Calculated volume per atom, formation energy and maximum zone-centre phonon frequency without LO shift for a set of crystals of space group P4mm

The volume per atom, formation energy and maximum zone-centre phonon frequency without LO shift shown below for 9 crystals of space group P4mm were calculated with PET-MAD-S 1.6, with every run done in UPET 0.3.1.

| crystal | volume per atom (Å³) | formation energy (eV/atom) | max. phonon at Γ, no LO shift (cm⁻¹) |
|---|---|---|---|
| Na2Mg2CS | 18.23 | −0.382 | 522.9 |
| In3Au3As2N2 | 19.75 | 0.493 | 538.2 |
| In3Au3Sb2N2 | 20.71 | 0.478 | 501.6 |
| MgSn2Pb2Te5 | 31.76 | −0.271 | 203.3 |
| CaHfSb2S2 | 23.04 | −1.141 | 289.9 |
| Ca4AlBi | 33.14 | −0.501 | 229.4 |
| In3Au3P2N2 | 19.32 | 0.567 | 543.5 |
| BeSn2Pb2Te5 | 30.52 | −0.042 | 380.7 |
| WMoSi2Ge2 | 14.15 | −0.159 | 375.7 |

In this set, a higher maximum zone-centre phonon frequency without LO shift generally comes with a higher formation energy, although the relation is not strict. Na2Mg2CS goes against the trend when set beside BeSn2Pb2Te5. Its maximum zone-centre phonon frequency without LO shift is higher, 522.9 cm⁻¹ against 380.7 cm⁻¹, while its formation energy is lower, −0.382 eV/atom against −0.042 eV/atom. The same kind of exception appears for CaHfSb2S2 and MgSn2Pb2Te5. With 289.9 cm⁻¹, CaHfSb2S2 has a higher maximum zone-centre phonon frequency without LO shift than MgSn2Pb2Te5, which has 203.3 cm⁻¹. Even so, the formation energy of CaHfSb2S2 (−1.141 eV/atom) is lower than that of MgSn2Pb2Te5 (−0.271 eV/atom). Replacing one element by the member below it in the same group lowers the maximum zone-centre phonon frequency without LO shift at every step: In3Au3P2N2 543.5 cm⁻¹, In3Au3As2N2 538.2 cm⁻¹, In3Au3Sb2N2 501.6 cm⁻¹. MgSn2Pb2Te5 and In3Au3P2N2 mark the lower and upper limits of the maximum zone-centre phonon frequency without LO shift, with 203.3 cm⁻¹ and 543.5 cm⁻¹ respectively. Mean maximum zone-centre phonon frequency without LO shift: 527.8 cm⁻¹ for the 3 crystals that contain indium, 333.6 cm⁻¹ for all others.